# Density and volume per atom of crystals that contain lead

We calculated the density and volume per atom of 9 crystals that contain lead with PBE, running the calculations in VASP. The table gathers the results.

\begin{tabular}{lrrr}
\hline
crystal & structure & density (g/cm³) & volume per atom (Å³) \\
\hline
Ni3PtPb4 & R3m & 12.5 & 19.90 \\
Y2Zn4CoPb4 & Pmm2 & 8.9 & 22.41 \\
GePb & P-3m1 & 7.6 & 30.73 \\
MgZnPb6Te8 & P2/m & 7.4 & 32.81 \\
CdSn2Pb3S6 & Pm & 6.3 & 25.58 \\
CaPbH4 & Pmn2\_1 & 5.3 & 13.17 \\
CaTi2PbSeO5 & Amm2 & 5.2 & 15.96 \\
Rb2SnPbI6 & P4/mmm & 4.1 & 50.88 \\
Na6PbO5 & I4mm & 4.1 & 14.37 \\
\hline
\end{tabular}

If you look for a link between density and volume per atom here, you will not find a clear one. Density is the mean atomic mass divided by the volume per atom. With the mass in u and the volume in Å³, multiplying by 1.6605 gives the density in g/cm³.